Ionisation energy, electron affinity and minimum direct gap for a set of films that contain oxygen

The table covers 9 films that contain oxygen. Their ionisation energy, electron affinity and minimum direct gap were not measured but calculated, using vdW-DF-cx as implemented in SIESTA. Before these calculations, all structures were relaxed with PBE.

```
crystal	crystal structure	film	ionisation energy (eV)	electron affinity (eV)	minimum direct gap (eV)
ScAl2InO6(001)	P2_1/c	7.7 Å	6.008	4.8	1.27
ZrO2(001)	–	14 Å, O at the surface	5.651	2.7	3.09
HfO2(100)	P4_2/nmc	9.0 Å	5.000	1.9	3.34
Ta2O5(010)	Cmmm	6.6 Å	5.524	3.8	2.81
MgZn4CdO6(010)	Cm	15.1 Å	6.352	5.1	1.23
SiGeO4(110)	C222_1	10.2 Å	8.390	4.4	4.02
Zr5S2O8(001)	–	14 Å, S at the surface	6.633	4.6	2.05
TaAlN2O(010)	Cc	6.1 Å	4.891	3.5	1.36
GeSnO4(100)	Cmmm	9.8 Å	7.689	7.2	0.46
```

A larger electron affinity tended to go with a higher ionisation energy in this table. An example that did not follow was MgZn4CdO6(010) against SiGeO4(110). The electron affinity was 5.1 eV for MgZn4CdO6(010) and 4.4 eV for SiGeO4(110), yet the ionisation energy of MgZn4CdO6(010) (6.352 eV) was lower than that of SiGeO4(110) (8.390 eV). Of all entries, SiGeO4(110) had the highest ionisation energy, at 8.390 eV, and TaAlN2O(010) the lowest, at 4.891 eV.